For 6 point defects in crystals that contain hafnium I calculated distance to the site's neighbours and change in volume per atom with BEEF-vdW. The runs were done in VASP, and the results are in the table.

```
crystal   crystal structure                      defect  mean distance to neighbours (Å)  change in volume (%)
Hf5Si3             P6_3/mcm                       5% Zr                            3.193                  0.22
HfTe2             CdI2 type  Sc-doped, cell of 27 atoms                            2.934                  0.39
Hf3Te2               I4/mmm   I-doped, cell of 25 atoms                            3.040                  0.40
HfNi2Si2             I4/mmm  Ge-doped, cell of 45 atoms                            2.337                  0.47
Y4HfN5                 I4/m   B-doped, cell of 30 atoms                            2.434                  1.96
HfO2                 Pca2_1                     12.5% Y                            2.310                  2.77
```

Sorting by distance to the site's neighbours roughly reverses the order by change in volume per atom, with a larger distance to the site's neighbours usually meaning a smaller change in volume per atom. I-doped Hf3Te2 and Sc-doped HfTe2 do not fit the tendency. The distance to the site's neighbours of I-doped Hf3Te2 is larger (3.040 Å against 2.934 Å), while its change in volume per atom is larger (0.40 % against 0.39 %). Of all entries, Hf5Si3 with 5% Zr has the largest distance to the site's neighbours, at 3.193 Å. HfO2 with 12.5% Y has the smallest, at 2.310 Å. Ge-doped HfNi2Si2 and HfO2 with 12.5% Y have nearly the same distance to the site's neighbours (2.337 Å and 2.310 Å) but clearly different change in volume per atom (0.47 % and 2.77 %).